## Screening of crystals of the CsCl type that contain nickel: elastic constant C11 and lattice parameter a

The table below lists the elastic constant C11 and lattice parameter a of 9 crystals of the CsCl type that contain nickel, calculated with PBE in VASP 6.6.1.

| crystal | C11 (GPa) | a (Å) |
|---|---|---|
| NiSn | 127.8 | 3.21 |
| ZnNi | 138.7 | 2.89 |
| InNi | 145.6 | 3.15 |
| MnNi | 154.3 | 2.92 |
| NiGe | 156.3 | 2.98 |
| GaNi | 171.2 | 2.92 |
| AlNi | 204.8 | 2.89 |
| BeNi | 249.7 | 2.61 |
| NiB | 338.6 | 2.52 |

- NiB shows the highest elastic constant C11 in the set, 338.6 GPa, while the lowest elastic constant C11, 127.8 GPa, is found for NiSn.
- Crystals with a higher elastic constant C11 tend to have a smaller lattice parameter a, although the trend is not without exceptions.
- An exception is NiGe. Its elastic constant C11 (156.3 GPa) is higher than that of ZnNi (138.7 GPa), yet its lattice parameter a, 2.98 Å, is larger than the 2.89 Å of ZnNi.
- A steady fall in elastic constant C11 is seen when one element is exchanged for the one below it in its group: AlNi 204.8 GPa, GaNi 171.2 GPa, InNi 145.6 GPa.